**Results for density and volume per atom of crystals of space group I-42m**

The density and volume per atom of 10 crystals of space group I-42m were calculated with PET-OMAD-S by means of UPET. The values are reported in the table below.

```
crystal     density (g/cm³)  volume per atom (Å³)
AlGa2InP4              3.93                21.421
Al4Sb3As               4.15                27.430
RbAg2SbTe4             5.62                34.459
GaIn3Se4               5.94                25.517
B4Sb3As                6.02                16.672
ZnAu2SiS4              6.38                20.035
Cu2HgSnTe4             6.70                29.651
Cu2HgGeTe4             6.71                28.182
Cu2HgPbTe4             7.13                30.424
Hf4SiGe3S4             9.00                16.729
```

The density ranges from 3.93 g/cm³ for AlGa2InP4 to 9.00 g/cm³ for Hf4SiGe3S4. Within this set of crystals, the density shows no evident dependence on the volume per atom. Density is given by the mean atomic mass over the volume per atom. If the mass is expressed in u and the volume in Å³, a factor of 1.6605 converts the result to g/cm³.